Calculated distance to the site's neighbours and change in volume per atom for point defects in crystals that contain cobalt

I calculated the distance to the site's neighbours and change in volume per atom of 14 point defects in crystals that contain cobalt with PBE. The program used was Quantum ESPRESSO. The results are collected in the table.

\begin{tabular}{lrrrr}
\hline
crystal & crystal structure & defect & mean distance to neighbours (Å) & change in volume (\%) \\
\hline
TiAlCoNi & P4mm & 12.5\% W & 2.74 & -1.33 \\
CoRh & WC type & 12.5\% Pd & 2.69 & 2.02 \\
InCo3SnS2 & R-3m & Sb-doped, cell of 28 atoms & 2.64 & -0.19 \\
Al2CoRh & P4/mmm & 25\% Zn & 2.61 & 3.26 \\
LaCo2Ge2 & I4/mmm & 25\% Bi & 2.61 & 8.39 \\
TaNbCo6 & P4/mmm & 16.7\% Cu & 2.58 & 1.77 \\
CoSb3 & Im-3 & 25\% Ni & 2.58 & 1.19 \\
Ta2Co & I4/mcm & 25\% Fe, −1\% biaxial strain in the (001) plane & 2.58 & 0.57 \\
Ti4Co7Ge6 & Im-3m & 14.3\% Au & 2.55 & 4.64 \\
Co & fcc & 6.25\% Ru & 2.55 & 2.52 \\
CoMoSi & half-Heusler & 25\% Ru & 2.49 & 3.59 \\
ScCo3B2 & P6/mmm & 25\% C & 1.99 & -1.23 \\
CoNiF4 & Cmmm & Cr-doped, cell of 24 atoms & 1.97 & 0.85 \\
Co2SiO4 & spinel & Al-doped, cell of 28 atoms & 1.79 & 0.94 \\
\hline
\end{tabular}

Knowing the change in volume per atom of a crystal in this table does not help much to guess its distance to the site's neighbours.